A computational survey of mean nearest-neighbour distance and elastic constant C33 in crystals that contain germanium

The table gives the mean nearest-neighbour distance and elastic constant C33 of 14 crystals that contain germanium, all of which I computed at the MACE-MPA-0 level using MACE 0.3.16.

```
crystal      structure  mean nearest-neighbour distance (Å)  C33 (GPa)
Ge2Sn5Pb3          R3m                                2.802      54.73
ZrSi4Ge2C3        P3m1                                2.121     258.56
TaWSi2Ge2         P4mm                                2.663     377.30
Ti2SiGe         P4/mmm                                2.719     272.33
Ge2SnPb            R3m                                2.685      64.11
Ti3Co3Si2Ge        P-6                                2.426     244.05
Co5Pd3SiGe3       P3m1                                2.422     160.94
NiMoGe            I4mm                                2.505     226.38
LaMoGe3       P6_3/mmc                                2.701     175.09
Pt4GeSn          P-6m2                                2.662     192.04
Ge3As4            P31c                                2.477      80.08
Si5GeC4          I-4m2                                1.951     271.37
CoMoGe           P-62m                                2.430     282.43
Ge5C7             P3m1                                1.832     124.08
```

The elastic constant C33 ranges from 54.73 GPa for Ge2Sn5Pb3 to 377.30 GPa for TaWSi2Ge2. I find no clear relation between the elastic constant C33 and the mean nearest-neighbour distance in this set. Although the elastic constant C33 of Ti2SiGe (272.33 GPa) is close to that of Si5GeC4 (271.37 GPa), their mean nearest-neighbour distances differ markedly, at 2.719 Å and 1.951 Å.

The calculations say nothing about whether each of these crystals can be produced, and some have so far only been described on paper.